The data set contains 12 point defects in crystals that contain tellurium. For each, the distance to the site's neighbours and maximum gap near the Fermi level were calculated with LDA, using VASP.

<table>
<tr><th>crystal</th><th>crystal structure</th><th>defect</th><th>mean distance to neighbours (Å)</th><th>max. gap near the Fermi level (eV)</th></tr>
<tr><td>Mg2TeS</td><td>P3m1</td><td>11.1% Br</td><td>2.861</td><td>1.554</td></tr>
<tr><td>Al2CdTe4</td><td>I-4</td><td>Ag-doped, cell of 35 atoms</td><td>2.710</td><td>1.519</td></tr>
<tr><td>ZnTe</td><td>zinc blende</td><td>Se-doped, cell of 32 atoms</td><td>2.454</td><td>1.229</td></tr>
<tr><td>MoTe2</td><td>–</td><td>25% Re, sheet</td><td>2.664</td><td>0.624</td></tr>
<tr><td>Sb2Te2Se</td><td>–</td><td>N-doped, sheet, cell of 20 atoms</td><td>2.823</td><td>0.397</td></tr>
<tr><td>GeSb2Te3Se</td><td>–</td><td>25% Sn, sheet</td><td>3.046</td><td>0.358</td></tr>
<tr><td>Y2Ni2SiTe</td><td>R3m</td><td>La-doped, cell of 24 atoms</td><td>2.931</td><td>0.357</td></tr>
<tr><td>GaInTeSe</td><td>R3m</td><td>14.3% I, −1.5% biaxial strain in the (0001) plane</td><td>2.796</td><td>0.307</td></tr>
<tr><td>Cd6TeSe5</td><td>R3</td><td>Hg-doped, cell of 24 atoms</td><td>2.674</td><td>0.293</td></tr>
<tr><td>ZnCd3Te2Se2</td><td>Cmm2</td><td>25% As</td><td>2.516</td><td>0.286</td></tr>
<tr><td>Cd4Te2SeS</td><td>Pmm2</td><td>6.25% Ag</td><td>2.618</td><td>0.274</td></tr>
<tr><td>Pb4Te2SeS</td><td>R3m</td><td>6.25% Al</td><td>2.787</td><td>0.257</td></tr>
</table>

No systematic connection between the distance to the site's neighbours and the maximum gap near the Fermi level is apparent in these data. The maximum gap near the Fermi level ranges from 0.257 eV for Pb4Te2SeS with 6.25% Al to 1.554 eV for Mg2TeS with 11.1% Br.